Data set: sheets that contain gallium and their mean nearest-neighbour distance and band gap

We consider 8 sheets that contain gallium. For each of them, mean nearest-neighbour distance and band gap were calculated with PBE+D3, using GPAW.

| crystal | form | mean nearest-neighbour distance (Å) | band gap (eV) |
|---|---|---|---|
| Ga2Te2S | single layer | 2.6426 | 0.00 |
| GaInSeS | 3 layers | 2.5137 | 0.76 |
| GaInTe2 | single layer | 2.6973 | 1.30 |
| AlGaTe2 | 2 layers | 2.5897 | 1.36 |
| GaInS2 | single layer | 2.4537 | 1.88 |
| GaSe | single layer | 2.4726 | 1.90 |
| Ga2SeS | single layer | 2.4253 | 2.11 |
| GaS | single layer | 2.3631 | 2.44 |

A tendency appears when we sort by the mean nearest-neighbour distance. As the mean nearest-neighbour distance becomes larger, the band gap mostly becomes smaller. An exception to the trend: GaInTe2 has a larger mean nearest-neighbour distance than Ga2Te2S (2.6973 Å against 2.6426 Å), but a larger band gap (1.30 eV against 0.00 eV).